For 13 crystals of two elements, the table gives the Fermi velocity, volume per atom and maximum zone-centre phonon frequency without LO shift as calculated with PBE+rVV10L in VASP.

<table>
<tr><th>crystal</th><th>mean Fermi velocity (×10⁵ m/s)</th><th>volume per atom (Å³)</th><th>max. phonon at Γ, no LO shift (cm⁻¹)</th></tr>
<tr><td>TiSi (Cmmm)</td><td>4.3</td><td>14.51</td><td>359.6</td></tr>
<tr><td>LiRh (WC type)</td><td>4.3</td><td>13.22</td><td>431.7</td></tr>
<tr><td>AuSn3 (Cu3Au type)</td><td>9.1</td><td>24.53</td><td>116.0</td></tr>
<tr><td>YB2 (P6/mmm)</td><td>6.1</td><td>12.02</td><td>609.4</td></tr>
<tr><td>GaNi (CsCl type)</td><td>6.8</td><td>12.27</td><td>205.7</td></tr>
<tr><td>ZnNi (CsCl type)</td><td>4.4</td><td>11.96</td><td>240.2</td></tr>
<tr><td>NiGe (CsCl type)</td><td>6.3</td><td>13.01</td><td>143.4</td></tr>
<tr><td>CoSi2 (fluorite)</td><td>7.4</td><td>12.75</td><td>336.0</td></tr>
<tr><td>HfN (rock salt)</td><td>10.8</td><td>11.58</td><td>495.4</td></tr>
<tr><td>LaZn (CsCl type)</td><td>4.0</td><td>26.08</td><td>117.9</td></tr>
<tr><td>LaHg (CsCl type)</td><td>3.3</td><td>29.36</td><td>76.4</td></tr>
<tr><td>LuB2 (P6/mmm)</td><td>6.9</td><td>11.12</td><td>681.1</td></tr>
<tr><td>TaAl (P4/mmm)</td><td>5.7</td><td>16.72</td><td>300.8</td></tr>
</table>

As a tendency, crystals whose maximum zone-centre phonon frequency without LO shift is higher have a smaller volume per atom. A counterexample is TiSi, whose maximum zone-centre phonon frequency without LO shift of 359.6 cm⁻¹ is higher than the 205.7 cm⁻¹ of GaNi, while its volume per atom, 14.51 Å³, is larger than the 12.27 Å³ found for GaNi. A further exception is LiRh. Its maximum zone-centre phonon frequency without LO shift of 431.7 cm⁻¹ is higher than that of ZnNi (240.2 cm⁻¹), yet its volume per atom of 13.22 Å³ is larger than the 11.96 Å³ of ZnNi. At the extremes of maximum zone-centre phonon frequency without LO shift stand LuB2 with 681.1 cm⁻¹ and LaHg with 76.4 cm⁻¹.